Point defects in crystals that contain antimony: distance to the site's neighbours and change in volume per atom

We calculated the distance to the site's neighbours and change in volume per atom of 15 point defects in crystals that contain antimony with SevenNet-0, using SevenNet, and collect the values below.

\begin{tabular}{lrrrr}
\hline
crystal & crystal structure & defect & mean distance to neighbours (Å) & change in volume (\%) \\
\hline
YbMg2BiSb & P3m1 & 25\% K & 3.43 & 3.4 \\
Cd2Sn2Sb3P & C2 & 8.33\% Bi & 2.97 & 1.1 \\
AlGaInSb3 & Cm & Sn-doped, cell of 24 atoms & 2.92 & 0.6 \\
In2SbAs & R3m & Sn-doped, cell of 28 atoms & 2.83 & 0.7 \\
GaIn3Sb4 & P-43m & Hf-doped, cell of 32 atoms & 2.82 & 1.1 \\
Ga3SbAs2 & P3m1 & 8.33\% Pb & 2.81 & 4.3 \\
Cs3Sb2Br9 & P-3m1 & 16.7\% Mg & 2.75 & -2.1 \\
NiSbS & P2\_13 & 12.5\% Pb & 2.74 & 0.9 \\
LaFe4Sb12 & Im-3 & 25\% Ru & 2.66 & 1.9 \\
Mn2NiPdSb2 & R3m & 25\% V, +2\% biaxial strain in the (0001) plane & 2.60 & -0.6 \\
NiSb & NiAs type & 6.25\% Fe & 2.59 & -0.2 \\
Al4Ga3Sb3As4 & R3m & Zn-doped, cell of 42 atoms & 2.57 & 0.2 \\
DyNiSb & half-Heusler & 25\% Hf & 2.56 & -2.6 \\
AlB5Sb6 & P3m1 & Si-doped, cell of 48 atoms & 2.54 & 1.4 \\
KNi2Sb2P2 & Immm & 25\% Al & 2.35 & 4.2 \\
\hline
\end{tabular}

Knowing the change in volume per atom of a crystal here says little about its distance to the site's neighbours.